**Results for crystals of three elements: Poisson's ratio and maximum zone-centre phonon frequency without LO shift**

Here you find 10 crystals of three elements. For each of them, the Poisson's ratio and maximum zone-centre phonon frequency without LO shift were calculated with LDA in GPAW 26.7.0, and the table shows the results.

| crystal | structure | Poisson's ratio | max. phonon at Γ, no LO shift (cm⁻¹) |
|---|---|---|---|
| SiSnC2 | P-4m2 | 0.219 | 723.29 |
| InAlSb2 | P-4m2 | 0.285 | 313.97 |
| ZrCoP | half-Heusler | 0.289 | 311.04 |
| AlGaAu | half-Heusler | 0.376 | 239.35 |
| TiRhSb | half-Heusler | 0.335 | 238.91 |
| ZrRhAs | half-Heusler | 0.333 | 232.85 |
| NiCu2Hg | P4/mmm | 0.344 | 232.26 |
| HgCdSe2 | P-4m2 | 0.377 | 189.43 |
| ZnGaAu | half-Heusler | 0.452 | 167.57 |
| LuHgSn | half-Heusler | 0.482 | 127.95 |

In most cases, the crystals whose Poisson's ratio is higher are those whose maximum zone-centre phonon frequency without LO shift is lower. AlGaAu and ZrRhAs go against this tendency. The Poisson's ratio is 0.376 for AlGaAu and 0.333 for ZrRhAs, so it is higher for AlGaAu, but the maximum zone-centre phonon frequency without LO shift of AlGaAu is higher: 239.35 cm⁻¹ compared with 232.85 cm⁻¹.